**Computed density and lattice parameter a for crystals with the fluorite structure**

Listed below are the density and lattice parameter a of 7 crystals with the fluorite structure, as calculated with RPBE using VASP. Mean atomic masses were obtained from the chemical formulas rather than from the calculations.

| crystal | density (g/cm³) | mean atomic mass (u) | a (Å) |
|---|---|---|---|
| PbF2 | 7.404 | 81.73 | 6.036 |
| CeO2 | 6.850 | 57.37 | 5.506 |
| CdF2 | 5.742 | 50.14 | 5.583 |
| RuSi2 | 5.632 | 52.41 | 5.703 |
| CoSi2 | 4.901 | 38.37 | 5.385 |
| LiGa2 | 4.317 | 48.80 | 6.084 |
| MgO2 | 2.962 | 18.77 | 5.017 |

The density is highest for PbF2 (7.404 g/cm³) and lowest for MgO2 (2.962 g/cm³). Where the mean atomic mass is higher, the density is mostly higher too. Counter to this tendency, the density of RuSi2 (5.632 g/cm³) is lower than that of CdF2 (5.742 g/cm³), even though the mean atomic mass of RuSi2 is higher (52.41 u vs 50.14 u). Density was obtained as the mean atomic mass over the volume per atom. For masses in u and volumes in Å³, the quotient is multiplied by 1.6605 to give g/cm³.